## The mean nearest-neighbour distance and band gap of crystals that contain chlorine

The 10 crystals that contain chlorine in the following table are characterised by their mean nearest-neighbour distance and band gap, each value being the result of a calculation with PBEsol in VASP 6.6.1.

| crystal | structure | mean nearest-neighbour distance (Å) | band gap (eV) |
|---|---|---|---|
| KCuWCl6 | F-43m | 2.5529 | 0.00 |
| Tl2MoCl6 | Fm-3m | 2.5970 | 0.00 |
| Cd4CCl4 | I4/mmm | 2.5565 | 0.56 |
| Ba2TlPCl2 | P-6m2 | 3.1681 | 0.61 |
| AgCl | wurtzite | 2.5415 | 1.04 |
| CdBiS2Cl | Pnma | 2.6040 | 1.91 |
| ZnCl2 | I-42d | 2.2669 | 4.04 |
| Li4H8Br3ClO4 | Pm | 1.4515 | 4.55 |
| CaBrCl | P-42_1m | 2.7517 | 4.70 |
| K2NaCl3 | P-3m1 | 2.9843 | 4.98 |

The mean nearest-neighbour distance and the band gap of these crystals do not appear to be related in any clear way. Of the crystals listed, Ba2TlPCl2 has the largest mean nearest-neighbour distance, 3.1681 Å, and Li4H8Br3ClO4 the smallest, at 1.4515 Å.

Calculations with PBEsol commonly underestimate band gaps compared with measurement.